# Results for crystals that contain lithium, electronic permittivity, bulk modulus and volume per atom

Calculated electronic permittivity, bulk modulus and volume per atom are given for 10 crystals that contain lithium. The calculations were done with PBEsol in VASP.

\begin{tabular}{lrrrr}
\hline
crystal & structure & electronic relative permittivity & bulk modulus (GPa) & volume per atom (Å³) \\
\hline
Li2HgI4 & P-42m & 4.53 & 12.4 & 35.2 \\
LiI & zinc blende & 3.29 & 16.1 & 31.7 \\
Li8Te3S & Pm-3m & 4.88 & 30.3 & 20.4 \\
Li4ZnCdCl8 & F-43m & 3.23 & 34.1 & 20.2 \\
LiScO2 & P4\_12\_12 & 3.47 & 70.3 & 12.8 \\
Na3LiAl4O8 & C2 & 2.66 & 81.2 & 12.1 \\
Li6PIO5 & F-43m & 3.17 & 60.7 & 11.4 \\
Li2ZrN2 & P-3m1 & 7.72 & 140.6 & 10.0 \\
LiMgAlF6 & P312 & 2.05 & 90.9 & 9.8 \\
Li2CdSiO4 & C2/m & 3.75 & 106.1 & 9.7 \\
\hline
\end{tabular}

On the whole, the volume per atom is smaller in crystals whose bulk modulus is higher. The trend is not without exceptions. Against this tendency, the volume per atom of LiScO2 (12.8 Å³) is larger than that of Li6PIO5 (11.4 Å³), although LiScO2 has a higher bulk modulus (70.3 GPa against 60.7 GPa). Averaged over the 3 crystals that contain iodine, the bulk modulus is 29.7 GPa. Averaged over the others, it is 79.1 GPa. At the top of the range in bulk modulus stands Li2ZrN2, with 140.6 GPa. At the bottom stands Li2HgI4, with 12.4 GPa.